Crystals of space group Imm2 that contain selenium: formation energy, density and minimum optical phonon frequency

Listed below are 14 crystals of space group Imm2 that contain selenium with their formation energy, density and minimum optical phonon frequency. These are calculated values, obtained with PET-OMat-S in UPET 0.3.1.

| crystal | formation energy (eV/atom) | density (g/cm³) | min. optical phonon at Γ (cm⁻¹) |
|---|---|---|---|
| Mg4CdSe4S | -1.142 | 3.46 | 42 |
| Cd2PbSe2S | -0.533 | 5.39 | 26 |
| GeSb2Te2Se2 | -0.088 | 5.66 | -77 |
| GeBi2Te3Se | -0.114 | 6.40 | -68 |
| Cd2SnTeSe2 | -0.398 | 6.52 | -32 |
| MgHg2Te2Se | -0.449 | 6.25 | 19 |
| Au2GeSe3 | -0.069 | 7.44 | 22 |
| MgZn4Te4Se | -0.584 | 4.97 | 37 |
| SnPb2Te2Se | -0.415 | 7.29 | -30 |
| Mg3TeSeS | -1.153 | 3.09 | 55 |
| SbAsTe2Se | 0.053 | 6.08 | -65 |
| Sn2Pb3Te3Se2 | -0.415 | 7.17 | -71 |
| Sc2GeTe2Se2 | -0.971 | 5.10 | -83 |
| SnPb4Te4Se | -0.410 | 7.52 | -40 |

Of the crystals in the table, SnPb4Te4Se has the highest density, at 7.52 g/cm³, and Mg3TeSeS has the lowest density, at 3.09 g/cm³. Crystals with a higher density tend, on the whole, to have a higher formation energy as well. An exception can be seen in SnPb2Te2Se, whose density (7.29 g/cm³) is higher than that of SbAsTe2Se (6.08 g/cm³), while its formation energy (-0.415 eV/atom) is lower than that of SbAsTe2Se (0.053 eV/atom). The tendency does not hold for Sn2Pb3Te3Se2 and GeSb2Te2Se2 either. Of these two, Sn2Pb3Te3Se2 has the higher density (7.17 g/cm³ versus 5.66 g/cm³), and yet its formation energy of -0.415 eV/atom is lower than that of GeSb2Te2Se2, which is -0.088 eV/atom. Averaged over the 3 crystals that contain sulfur, the density is 3.98 g/cm³. For the remaining crystals it is 6.40 g/cm³. The negative numbers among the phonon frequencies are the usual way of reporting imaginary frequencies. Where one appears, the structure cannot be considered stable in this form.